### Shear modulus, bulk modulus, volume per atom and maximum zone-centre phonon frequency without LO shift in crystals that contain sulfur

The table lists shear modulus, bulk modulus, volume per atom and maximum zone-centre phonon frequency without LO shift for 9 crystals that contain sulfur. All values were calculated with SevenNet-l3i5 in SevenNet 0.13.0.

```
crystal             shear modulus (GPa)  bulk modulus (GPa)  volume per atom (Å³)  max. phonon at Γ, no LO shift (cm⁻¹)
TlBiSeS (C2/m)                       16               35.87                  29.2                                203.36
Cd3HgSeS3 (Pm)                       15               50.87                  27.4                                262.05
Zn4Te2SeS (Cm)                       20               53.24                  25.5                                271.77
MgCd3Se2S2 (R3m)                     16               47.94                  27.2                                293.32
Na2CaZrS4 (Pc)                       24               49.72                  21.8                                331.42
CuAgAs2S2 (Pmn2_1)                   16               53.25                  21.9                                353.24
Nb2S5 (I4/mmm)                        9               52.65                  35.4                                480.63
Y2Si2S7 (C2/m)                       22               53.33                  25.0                                544.84
Mg2SO4 (P2/c)                        18               33.13                  15.7                               1108.78
```

The table shows a tendency: a higher shear modulus goes mostly with a smaller volume per atom. The tendency does not always hold. For Zn4Te2SeS, the shear modulus is higher than for CuAgAs2S2 (20 GPa against 16 GPa), and still its volume per atom is larger (25.5 Å³ against 21.9 Å³). Likewise, Y2Si2S7 does not follow the rule when set against Mg2SO4. Its shear modulus is higher (22 GPa against 18 GPa), but its volume per atom is larger (25.0 Å³ against 15.7 Å³). Na2CaZrS4 has the highest shear modulus in the table, 24 GPa. Nb2S5 has the lowest, 9 GPa.